Here we have 11 crystals of space group P4/mmm, and the table gives their density of states near the Fermi level and Fermi velocity as we calculate them with r2SCAN in VASP. Before these calculations, we relax the crystal structures with a different method, PBEsol. The formula alone fixes the mean atomic mass, so that column needs no calculation.

| crystal | DOS within 0.2 eV of the Fermi level (states/eV per atom) | mean Fermi velocity (×10⁵ m/s) | mean atomic mass (u) |
|---|---|---|---|
| Pb2SbF | 0.266 | 5.8 | 138.8 |
| Zr2CO | 0.346 | 7.8 | 52.6 |
| MgPbBi2 | 0.470 | 9.6 | 162.4 |
| AlSb | 0.505 | 13.7 | 74.4 |
| In2SbAs | 0.562 | 7.8 | 106.6 |
| FeNiO2 | 0.617 | 1.5 | 36.6 |
| FeCo2Ni | 0.693 | 4.1 | 58.1 |
| Cu3Ru | 0.763 | 4.4 | 72.9 |
| TiRh2W | 0.783 | 4.2 | 109.4 |
| TaCo2Ru | 0.893 | 3.5 | 100.0 |
| Ti2NiRh | 1.049 | 2.8 | 64.3 |

Of all these crystals, Pb2SbF shows the lowest density of states near the Fermi level at 0.266 states/eV per atom, while Ti2NiRh reaches 1.049 states/eV per atom, the highest density of states near the Fermi level here. The table shows a clear tendency. Crystals whose Fermi velocity is higher mostly have a density of states near the Fermi level that is lower. Take AlSb and Pb2SbF. The Fermi velocity of AlSb is higher, 13.7 ×10⁵ m/s against 5.8 ×10⁵ m/s, but its density of states near the Fermi level, 0.505 states/eV per atom, is higher than that of Pb2SbF, 0.266 states/eV per atom. Among these crystals, 3 contain antimony. Their density of states near the Fermi level averages 0.444 states/eV per atom, compared with 0.702 states/eV per atom for the others.